### Formation energy, mean nearest-neighbour distance and density of crystals of four elements

For 10 crystals of four elements, the formation energy, mean nearest-neighbour distance and density were obtained from PBEsol calculations carried out in Quantum ESPRESSO 7.5, and the results are compiled below.

| crystal | structure | formation energy (eV/atom) | mean nearest-neighbour distance (Å) | density (g/cm³) |
|---|---|---|---|---|
| Hf2VRu3Si3 | Amm2 | -0.813 | 2.50 | 10.0 |
| Zr2NbCN2 | P3m1 | -1.477 | 2.24 | 7.5 |
| Zr2TiNb2N5 | R-3m | -1.654 | 2.19 | 7.5 |
| CdSn3Pb2Te6 | P4/mmm | -0.305 | 3.08 | 7.4 |
| La2MgGeO6 | P4/mmm | -2.846 | 2.03 | 6.8 |
| ZrNb2GeO8 | I-42m | -2.563 | 1.93 | 6.3 |
| K2TaNbO6 | Cm | -2.684 | 2.10 | 5.8 |
| BaGaGeF | P4/nmm | -1.716 | 2.62 | 5.7 |
| Ti2AlAuO6 | Pmm2 | -2.285 | 1.81 | 5.1 |
| Rb2ScTlCl6 | Fm-3m | -1.888 | 2.79 | 3.3 |

- Among the crystals listed, CdSn3Pb2Te6 exhibits the highest formation energy, at -0.305 eV/atom, while La2MgGeO6 exhibits the lowest, at -2.846 eV/atom.
- In most cases, the formation energy is higher where the mean nearest-neighbour distance is larger.
- An exception is provided by Rb2ScTlCl6 and Zr2NbCN2: Rb2ScTlCl6 has the larger mean nearest-neighbour distance (2.79 Å against 2.24 Å), yet its formation energy is lower (-1.888 eV/atom against -1.477 eV/atom).
- For the 4 crystals that contain oxygen, the formation energy averages -2.595 eV/atom, against -1.309 eV/atom for all other entries.